For this table we calculated the density, volume per atom and band gap of 10 crystals of three elements, using PBE as implemented in CP2K. Unlike the other columns, the mean atomic mass is worked out from the formula alone.

```
crystal,density (g/cm³),mean atomic mass (u),volume per atom (Å³),band gap (eV)
NbGaO4 (Cmmm),5.513,37.77,11.38,1.5
Sc3C2I (P-3m1),4.624,47.63,17.11,0.3
PdPtGe2 (Pmc2_1),10.961,111.69,16.92,0.0
YNbSi4 (I4/mmm),4.313,49.03,18.88,0.0
ZnGeO2 (Cmmm),4.515,42.50,15.63,0.7
Al2MoO6 (P4_2/mnm),4.587,27.32,9.89,0.7
Nb3WO8 (C2/m),6.929,49.21,11.79,0.0
Ti3CoSi8 (Pm-3m),3.574,35.60,16.54,0.0
Li5TaS5 (C2/m),3.084,34.18,18.40,0.9
Y2Al3N5 (Immm),4.795,32.88,11.39,1.1
```

As a rule of thumb for this set, the larger the band gap, the lower the mean atomic mass, with some exceptions. An example that goes the other way: the band gap of NbGaO4 (1.5 eV) is larger than that of Al2MoO6 (0.7 eV), and still NbGaO4 has a higher mean atomic mass, 37.77 u compared with 27.32 u.